The table gives mean nearest-neighbour distance, transverse speed of sound and band gap for 13 crystals that contain oxygen, calculated with HSE06 in the unnamed plane-wave code.

| crystal | structure | mean nearest-neighbour distance (Å) | transverse speed of sound (km/s) | band gap (eV) |
|---|---|---|---|---|
| CO2 | I-42d | 1.383 | 6.602 | 10.06 |
| KBaV2O6 | Fm-3m | 2.076 | 4.907 | 0.00 |
| Sc2O3 | Pnma | 2.087 | 4.272 | 4.04 |
| Ca2ScBiO6 | R-3 | 2.125 | 3.682 | 4.07 |
| HfSnO4 | Cmmm | 2.067 | 3.605 | 4.15 |
| Y3MgO | Pm-3m | 2.616 | 3.407 | 0.00 |
| InWO4 | Cmmm | 1.972 | 3.293 | 0.00 |
| Y2O3 | P-3m1 | 2.264 | 2.987 | 5.75 |
| AsNO | I2_12_12_1 | 1.729 | 2.880 | 3.98 |
| ScIn2Cu3O6 | C2/m | 1.918 | 2.701 | 2.43 |
| K2O | antifluorite | 2.769 | 2.435 | 3.09 |
| Ba6SiGeO2 | P4/mmm | 2.903 | 2.354 | 0.00 |
| SnO2 | I-42d | 1.932 | 1.518 | 4.12 |

The table shows no clear tendency connecting band gap with transverse speed of sound. For HfSnO4 and SnO2 the band gaps are nearly equal, 4.15 eV and 4.12 eV, while the transverse speeds of sound differ clearly, 3.605 km/s and 1.518 km/s.